### Crystals of the CsCl type, Poisson's ratio, Debye temperature, lattice parameter a and bulk modulus

Computed with MACE-MPA-0 (MACE 0.3.16): Poisson's ratio, Debye temperature, lattice parameter a and bulk modulus for 19 crystals of the CsCl type.

<table>
<tr><th>crystal</th><th>Poisson's ratio</th><th>elastic Debye temperature (K)</th><th>a (Å)</th><th>bulk modulus (GPa)</th></tr>
<tr><td>LaMg</td><td>0.2522</td><td>240.48</td><td>3.965</td><td>38</td></tr>
<tr><td>YMg</td><td>0.2333</td><td>312.98</td><td>3.807</td><td>43</td></tr>
<tr><td>CaHg</td><td>0.2570</td><td>172.27</td><td>3.803</td><td>31</td></tr>
<tr><td>LuAu</td><td>0.3005</td><td>211.80</td><td>3.532</td><td>97</td></tr>
<tr><td>MgAg</td><td>0.3215</td><td>250.35</td><td>3.332</td><td>58</td></tr>
<tr><td>LiHg</td><td>0.2434</td><td>173.54</td><td>3.331</td><td>29</td></tr>
<tr><td>TaNb</td><td>0.4442</td><td>163.74</td><td>3.318</td><td>174</td></tr>
<tr><td>ScPd</td><td>0.3495</td><td>279.35</td><td>3.314</td><td>99</td></tr>
<tr><td>InPd</td><td>0.3947</td><td>195.47</td><td>3.292</td><td>105</td></tr>
<tr><td>ZrRu</td><td>0.3290</td><td>365.75</td><td>3.277</td><td>191</td></tr>
<tr><td>ScCu</td><td>0.2739</td><td>365.24</td><td>3.261</td><td>79</td></tr>
<tr><td>WMo</td><td>0.3219</td><td>408.51</td><td>3.164</td><td>343</td></tr>
<tr><td>GaRu</td><td>0.3006</td><td>404.59</td><td>3.038</td><td>189</td></tr>
<tr><td>RuGe</td><td>0.3494</td><td>397.14</td><td>3.025</td><td>253</td></tr>
<tr><td>AlIr</td><td>0.3184</td><td>400.03</td><td>3.010</td><td>266</td></tr>
<tr><td>LiPd</td><td>0.2834</td><td>294.38</td><td>2.998</td><td>61</td></tr>
<tr><td>FeMo</td><td>0.4149</td><td>275.18</td><td>2.995</td><td>195</td></tr>
<tr><td>MnW</td><td>0.3572</td><td>313.82</td><td>2.985</td><td>233</td></tr>
<tr><td>RuSi</td><td>0.3289</td><td>536.85</td><td>2.933</td><td>308</td></tr>
</table>

The largest lattice parameter a belongs to LaMg (3.965 Å) and the smallest to RuSi (2.933 Å). Where the bulk modulus is higher, the lattice parameter a is mostly smaller.

An exception: ZrRu has a higher bulk modulus than LiPd (191 GPa, 61 GPa), and still its lattice parameter a is larger (3.277 Å, 2.998 Å). Averaged over the 3 crystals that contain magnesium, the lattice parameter a is 3.701 Å, against 3.205 Å for the rest.